Computed mean nearest-neighbour distance and band gap of crystals of 5 elements

Calculations with PBEsol in VASP 6.6.1 gave the mean nearest-neighbour distance and band gap for 8 crystals of 5 elements, which are tabulated below.

| crystal | mean nearest-neighbour distance (Å) | band gap (eV) |
|---|---|---|
| RbTiCuPN (Pmm2) | 2.263 | 0.387 |
| CaLiNbSnO6 (F-43m) | 2.132 | 3.488 |
| CsRbAgBiBr6 (P4mm) | 2.963 | 0.000 |
| LaSc2Al2Bi3O12 (P-4) | 2.021 | 1.889 |
| Sc2ZrAs2SeS (Pmm2) | 2.619 | 0.000 |
| Zn2Co2Ru2SiGe (P-4m2) | 2.493 | 0.000 |
| MgZnSiGeN4 (P1) | 1.847 | 2.945 |
| AlInB6As4P4 (P1) | 2.061 | 0.000 |

The mean nearest-neighbour distance ranged from 1.847 Å for MgZnSiGeN4 to 2.963 Å for CsRbAgBiBr6. The mean nearest-neighbour distance tended to fall as the band gap rose. The tendency did not hold for RbTiCuPN compared with AlInB6As4P4: with a larger band gap (0.387 eV against 0.000 eV), RbTiCuPN had a larger mean nearest-neighbour distance, 2.263 Å against 2.061 Å.